**Films with (11-20) faces: calculated minimum direct gap and ionisation energy**

We computed the minimum direct gap and ionisation energy of 7 films with (11-20) faces with r2SCAN+D3(BJ) in the unnamed plane-wave code. The values are listed below. All structures were taken from an earlier relaxation with PBE.

```
crystal             crystal structure    film  minimum direct gap (eV)  ionisation energy (eV)
Ga4SbAsP2(11-20)                  R3m  10.2 Å                      1.1                    5.06
Zn3CdO4(11-20)                   P3m1   5.0 Å                      1.6                    6.07
AlGaIn2N4(11-20)                 P3m1   6.7 Å                      1.3                    5.62
Zn2Cd2Te3Se(11-20)                R3m  11.1 Å                      1.7                    5.58
In4CdAs4S(11-20)                  R3m   6.5 Å                      1.1                    5.25
ZnHg4S5(11-20)                    R3m   8.3 Å                      1.2                    5.95
GaInAsN(11-20)                    R3m   7.4 Å                      0.5                    4.77
```

- At the two ends of the range in minimum direct gap are Zn2Cd2Te3Se(11-20), with 1.7 eV, and GaInAsN(11-20), with 0.5 eV.
- In most cases, a larger minimum direct gap goes together with a higher ionisation energy.
- The trend does not hold for Zn2Cd2Te3Se(11-20) and ZnHg4S5(11-20). Although Zn2Cd2Te3Se(11-20) has the larger minimum direct gap of the two (1.7 eV against 1.2 eV), its ionisation energy is lower than that of ZnHg4S5(11-20) (5.58 eV against 5.95 eV).
- The 3 crystals that contain arsenic have a mean minimum direct gap of 0.9 eV, compared with 1.4 eV for the remaining crystals.